**Crystals that contain copper: density, volume per atom and formation energy**

The table lists the density, volume per atom and formation energy of 8 crystals that contain copper, calculated with PBEsol in VASP 6.6.1.

| crystal | structure | density (g/cm³) | volume per atom (Å³) | formation energy (eV/atom) |
|---|---|---|---|---|
| Cu3AgRh2 | Pm | 10.681 | 13.067 | 0.103 |
| NiCu4Ag3 | Pmm2 | 9.979 | 13.239 | 0.112 |
| Cu2AgSn | Pmn2_1 | 9.567 | 15.347 | 0.021 |
| BaCu4PbO4 | I-4m2 | 7.084 | 15.535 | −1.009 |
| Cu3Ag3SnSb | Pmm2 | 9.562 | 16.383 | 0.066 |
| Cu5Au3Sb8 | P-3m1 | 9.566 | 20.427 | −0.031 |
| CuBiSe2 | R-3m | 8.293 | 21.549 | −0.189 |
| Rb4CuIrC4 | P-3m1 | 4.218 | 25.416 | 0.240 |

Cu3AgRh2 shows the smallest volume per atom, 13.067 Å³, and Rb4CuIrC4 the largest, 25.416 Å³. Crystals with a larger volume per atom mostly have a lower density. Cu5Au3Sb8 breaks the pattern relative to BaCu4PbO4. Its volume per atom is larger (20.427 Å³ against 15.535 Å³), and still its density is higher (9.566 g/cm³ against 7.084 g/cm³). We compare the two factors of the density. The volume per atom of Cu5Au3Sb8 is larger, which lowers its density, but its mean atomic mass of 117.7 u exceeds the 66.3 u of BaCu4PbO4 by enough that Cu5Au3Sb8 is still the denser crystal. The mean volume per atom is 14.509 Å³ for the 4 crystals that contain silver and 20.732 Å³ for all others.